## A table of crystals of space group P-4m2 and their elastic constant C12, Young's modulus and elastic constant C33

Here we look at 14 crystals of space group P-4m2. For each one, the table gives the elastic constant C12, Young's modulus and elastic constant C33, calculated with MACE-MPA-0 using MACE 0.3.16.

| crystal | C12 (GPa) | Young's modulus (GPa) | C33 (GPa) |
|---|---|---|---|
| Zr2Mn3Fe3N2 | 91.77 | 167.4 | 242.40 |
| TlCuTe2 | 22.78 | 28.7 | 48.64 |
| Ni3Cu3Sb2 | 102.85 | 120.4 | 188.91 |
| TlCuS2 | 30.43 | 47.0 | 70.85 |
| FeCo3Cu3Mo | 140.47 | 202.9 | 231.20 |
| TlCuSe2 | 26.68 | 30.4 | 52.63 |
| Zn3CdTe2Se2 | 22.29 | 49.0 | 62.05 |
| WGeC2 | 124.15 | 176.8 | 300.92 |
| ZnCdO2 | 63.43 | 74.0 | 128.03 |
| TaNb2Co8Mo | 171.28 | 209.4 | 325.93 |
| GaAlP2 | 38.77 | 110.7 | 124.12 |
| AlInB2N4 | 59.02 | 283.2 | 352.23 |
| Ge3Sn | 30.67 | 66.4 | 81.05 |
| Ga2Fe3Mo3C2 | 145.16 | 253.0 | 384.45 |

The Young's modulus runs from 28.7 GPa for TlCuTe2 up to 283.2 GPa for AlInB2N4. There is a tendency here: a higher Young's modulus usually goes along with a higher elastic constant C33. FeCo3Cu3Mo and Zr2Mn3Fe3N2 go against this. With 202.9 GPa, FeCo3Cu3Mo has the higher Young's modulus (for Zr2Mn3Fe3N2 it is 167.4 GPa), but the elastic constant C33 of FeCo3Cu3Mo, 231.20 GPa, is lower than that of Zr2Mn3Fe3N2, 242.40 GPa. We can split the table into two groups: 3 crystals that contain thallium, with a mean Young's modulus of 35.4 GPa, and the rest, with a mean of 155.7 GPa.